# Crystals of space group P4/m that contain oxygen: band gap and lattice parameter a

This memo covers 8 crystals of space group P4/m that contain oxygen. For each, band gap and lattice parameter a were calculated with PBEsol, using GPAW.

| crystal | band gap (eV) | a (Å) |
|---|---|---|
| HfSnPb2O6 | 2.261 | 5.716 |
| Sr4ZrHf2TiO12 | 2.787 | 5.669 |
| Sr2ZrNbO6 | 0.000 | 5.678 |
| ZrNbPb2O6 | 0.000 | 5.714 |
| Sr2HfSnO6 | 3.573 | 5.695 |
| HfCd2SnO6 | 1.014 | 5.574 |
| Na2TaNbO6 | 1.920 | 5.479 |
| HfGe2SnO6 | 1.574 | 5.550 |

Knowing the band gap of a crystal in this table does not help predict its lattice parameter a. For crystals that contain zirconium (3 of them), the average lattice parameter a is 5.687 Å. For the others it is 5.603 Å.